Results for crystals of space group R3: Debye temperature, lattice parameter c and Young's modulus

Listed below are the calculated Debye temperature, lattice parameter c and Young's modulus of 14 crystals of space group R3. All values come from PBE calculations carried out in Quantum ESPRESSO 7.5.

```
crystal     elastic Debye temperature (K)    c (Å)  Young's modulus (GPa)
NaLiMgC2O6                          519.9  17.1132                   73.8
ZrHfCd2O6                           327.3  14.8622                  106.7
TiCd2SnO6                           371.4  15.1209                  115.3
LaScAlBiO6                          399.2  13.9302                  136.3
ScIn3O6                             452.3  14.6926                  167.4
ScGaIn2O6                           480.2  14.4039                  175.0
ScGa2InO6                           511.9  13.9916                  182.1
Mg2TiSnO6                           595.8  14.1521                  191.4
Sc2AlInO6                           596.2  14.1553                  202.5
ScAl2BiO6                           563.9  13.3926                  222.3
Li2TaSbO6                           591.5  13.8234                  241.8
ScAl5N6                             804.0  15.0660                  244.2
Al2GaInO6                           638.8  13.7237                  245.4
Al5GaN6                             842.0  15.2003                  291.8
```

The highest Debye temperature in the table belongs to Al5GaN6, at 842.0 K, and the lowest to ZrHfCd2O6, at 327.3 K. The Debye temperature broadly follows the Young's modulus: where the Young's modulus is higher, the Debye temperature is mostly higher too. The tendency does not hold for every pair. For LaScAlBiO6, the Young's modulus is higher than for NaLiMgC2O6 (136.3 GPa and 73.8 GPa), but the Debye temperature is lower (399.2 K and 519.9 K). Separating the 6 crystals that contain aluminium from the rest gives a mean Debye temperature of 640.7 K for the former and 481.3 K for the latter. Although the Young's modulus of Li2TaSbO6 (241.8 GPa) is close to that of ScAl5N6 (244.2 GPa), their Debye temperature differs clearly: 591.5 K against 804.0 K.